The band gap, ionisation energy and electron affinity shown here for 10 films with (100) faces come from LDA calculations run in GPAW 26.7.0.

| crystal | crystal structure | film | band gap (eV) | ionisation energy (eV) | electron affinity (eV) |
|---|---|---|---|---|---|
| ScIn3Te4(100) | I-42m | 12.4 Å | 0.404 | 5.2 | 4.808 |
| GaCu2BSe4(100) | I-4 | 5.3 Å | 0.537 | 5.6 | 5.031 |
| Ge(100) | I4/mmm | 10.3 Å, H-capped | 0.625 | 4.6 | 3.986 |
| ScIn3Te2Se2(100) | – | 8 Å, Se at the surface | 0.818 | 5.7 | 4.898 |
| Bi2Se3(100) | Pnma | 11.6 Å | 0.880 | 5.4 | 4.531 |
| ZnGeN2(100) | Pna2_1 | 8.1 Å | 1.123 | 5.8 | 4.641 |
| KAuCl4(100) | I4/mcm | 7.1 Å | 1.582 | 7.1 | 5.528 |
| Cd2SeS(100) | Pmn2_1 | 4.2 Å | 2.151 | 6.2 | 4.003 |
| GeO2(100) | rutile | 8.8 Å | 2.294 | 8.7 | 6.437 |
| CO2(100) | P4_12_12 | 6.0 Å | 4.606 | 8.8 | 4.237 |

Crystals with a higher ionisation energy mostly have a larger band gap as well. Compared with Ge(100), ScIn3Te4(100) has the higher ionisation energy (5.2 eV against 4.6 eV), yet its band gap, at 0.404 eV against 0.625 eV, is smaller. With 4.606 eV, CO2(100) has the largest band gap listed, while ScIn3Te4(100) has the smallest at 0.404 eV.